**Point defects in crystals that contain yttrium: calculated distance to the site's neighbours and change in volume per atom**

This table holds the distance to the site's neighbours and change in volume per atom that I calculated for 10 point defects in crystals that contain yttrium. The calculations were done with CHGNet 0.3.0 in the chgnet package.

```
crystal    crystal structure                      defect  mean distance to neighbours (Å)  change in volume (%)
YTiAl2O6                  R3                    12.5% Pb                             2.47                 5.046
YNbO4                   P2/c  Ti-doped, cell of 24 atoms                             1.90                -0.876
YScN2                 P4/mmm   O-doped, cell of 32 atoms                             2.43                 0.080
YF3                ReO3 type  Mn-doped, cell of 32 atoms                             2.11                -3.047
Ba2YCu3O6             P4/mmm                     8.33% C                             1.64                 1.486
YN                 rock salt   C-doped, cell of 32 atoms                             2.50                 0.811
LaYO3                   P3m1                    16.7% Ca                             2.33                 0.788
YAlO3                    R32  Zn-doped, cell of 40 atoms                             2.20                 2.382
YTaO4                   C2/c  Mg-doped, cell of 24 atoms                             2.44                -0.720
Y2Sc3N5                 Immm                       10% C                             2.40                 0.825
```

I find the largest distance to the site's neighbours for C-doped YN (2.50 Å) and the smallest for Ba2YCu3O6 with 8.33% C (1.64 Å). The distance to the site's neighbours and the change in volume per atom do not appear to be related in any clear way here. With distances to the site's neighbours of 2.47 Å and 2.50 Å, YTiAl2O6 with 12.5% Pb and C-doped YN are nearly alike in this respect, but not in change in volume per atom, which is 5.046 % and 0.811 %. The mean distance to the site's neighbours is 2.44 Å for the 3 crystals that contain nitrogen and 2.16 Å for those that do not.